The table covers 14 crystals that contain carbon. Each row gives the Poisson's ratio and minimum optical phonon frequency as calculated with SevenNet-l3i5 in SevenNet.

| crystal | structure | Poisson's ratio | min. optical phonon at Γ (cm⁻¹) |
|---|---|---|---|
| Ti3C2N | I4/mmm | 0.227 | 198.62 |
| TiNbSiC | R3m | 0.309 | 191.20 |
| HfNbCN | P3m1 | 0.303 | 152.58 |
| MoSi2C3 | Imm2 | 0.365 | 138.36 |
| TiGeC2 | P3m1 | 0.349 | 125.06 |
| Ga2CO | P3m1 | 0.323 | 109.93 |
| TiTa2V2C5 | I4/mmm | 0.273 | 95.48 |
| Hf3Nb4C3N4 | Cm | 0.294 | 82.62 |
| Ta3NbC4 | Cmmm | 0.285 | 71.04 |
| Na4CaCS | P-6m2 | 0.416 | 70.04 |
| Ti6VSiC4 | P-6m2 | 0.301 | 59.77 |
| Si7PbC8 | P3m1 | 0.272 | 57.19 |
| LuRe2SiC | Cmcm | 0.400 | 41.59 |
| MgHfInC | P-6m2 | 0.307 | 33.53 |

The minimum optical phonon frequency ranges from 33.53 cm⁻¹ for MgHfInC up to 198.62 cm⁻¹ for Ti3C2N. There is no clear trend between the Poisson's ratio and the minimum optical phonon frequency here.

The 3 crystals that contain nitrogen have a mean minimum optical phonon frequency of 144.61 cm⁻¹, against 90.29 cm⁻¹ for the rest. TiNbSiC and MgHfInC have nearly the same Poisson's ratio (0.309 and 0.307), but clearly different minimum optical phonon frequencies: 191.20 cm⁻¹ and 33.53 cm⁻¹.